Below are the maximum gap near the Fermi level and distance to the site's neighbours of 7 point defects in crystals that contain sulfur. All values were calculated with PBEsol, using VASP 6.6.1.

```
crystal     crystal structure                             defect  max. gap near the Fermi level (eV)  mean distance to neighbours (Å)
Mg2SeS                    R3m         In-doped, cell of 28 atoms                                 1.7                             2.70
ZnS               zinc blende          P-doped, cell of 32 atoms                                 1.9                             2.29
ZnCd3Se2S2               Pmm2                           12.5% As                                 0.6                             2.56
Be5SO4                    R3m         Se-doped, cell of 40 atoms                                 0.3                             2.05
SiS2                   P2_1/c         Bi-doped, cell of 36 atoms                                 1.5                             2.62
MoS2                        –  Cl-doped, sheet, cell of 36 atoms                                 1.7                             2.48
Cd6Se5S                    Cm                             10% Cl                                 0.5                             2.77
```

For these crystals, the maximum gap near the Fermi level gives no clear indication of the distance to the site's neighbours. Highest value of distance to the site's neighbours: Cd6Se5S with 10% Cl, 2.77 Å. Lowest value: Se-doped Be5SO4, 2.05 Å. For the 3 crystals that contain selenium, the distance to the site's neighbours averages 2.68 Å, compared with 2.36 Å for all others.